The table lists the density of states near the Fermi level and work function of 11 films with (11-20) faces, calculated with r2SCAN+rVV10 in VASP. The crystal structures had been relaxed beforehand with a different method, PBE.

| crystal | crystal structure | film | DOS within 0.2 eV of the Fermi level (states/eV per atom) | work function (eV) |
|---|---|---|---|---|
| Pd2BiSb(11-20) | P-6m2 | 6.3 Å | 0.635 | 4.54 |
| CrN(11-20) | WC type | 5.4 Å | 0.730 | 4.71 |
| TiS(11-20) | WC type | 9.8 Å | 0.548 | 3.66 |
| Bi(11-20) | R-3m | 4.6 Å | 0.300 | 4.16 |
| Y2C(11-20) | – | 7 Å, Y at the surface | 0.724 | 2.91 |
| CoPtO2(11-20) | R-3m | 5.7 Å | 0.390 | 5.12 |
| Zr2Hf2N3(11-20) | R3m | 8.0 Å | 0.458 | 3.52 |
| SrAu2(11-20) | P6/mmm | 7.2 Å | 0.283 | 3.53 |
| ZrNbN2(11-20) | P-6m2 | 6.1 Å | 0.489 | 3.93 |
| LuYC(11-20) | – | 7 Å, Lu at the surface | 0.666 | 3.03 |
| TiAs(11-20) | P6_3/mmc | 3.6 Å | 0.656 | 4.93 |

CrN(11-20) has the highest density of states near the Fermi level in the set, 0.730 states/eV per atom, while SrAu2(11-20) has the lowest density of states near the Fermi level, 0.283 states/eV per atom. Sorting by the work function gives no clear order in the density of states near the Fermi level.